**Computed effective electron mass and volume per atom of crystals that contain tellurium**

For 8 crystals that contain tellurium, we calculated the effective electron mass and volume per atom with r2SCAN, using VASP 6.6.1. The results are given below.

| crystal | electron mass (mₑ) | volume per atom (Å³) |
|---|---|---|
| CdSnTe2 (R3m) | 0.464 | 40.319 |
| CsKTiAg2Te4 (Pma2) | 1.048 | 35.171 |
| Mg3Zn3Te5S (P3m1) | 0.164 | 29.159 |
| ZnAlSbTe (R3m) | 0.143 | 29.068 |
| Ge3Sb2Te3SeS2 (Cm) | 0.166 | 28.663 |
| Zn3CdTeSe2S (Cm) | 0.132 | 24.735 |
| Pb2TeO5 (C2/m) | 0.603 | 17.572 |
| Li2SnTeO6 (R3) | 0.474 | 10.311 |

The effective electron mass and the volume per atom show no clear relation in this set. The volume per atom spans from 10.311 Å³ for Li2SnTeO6 to 40.319 Å³ for CdSnTe2.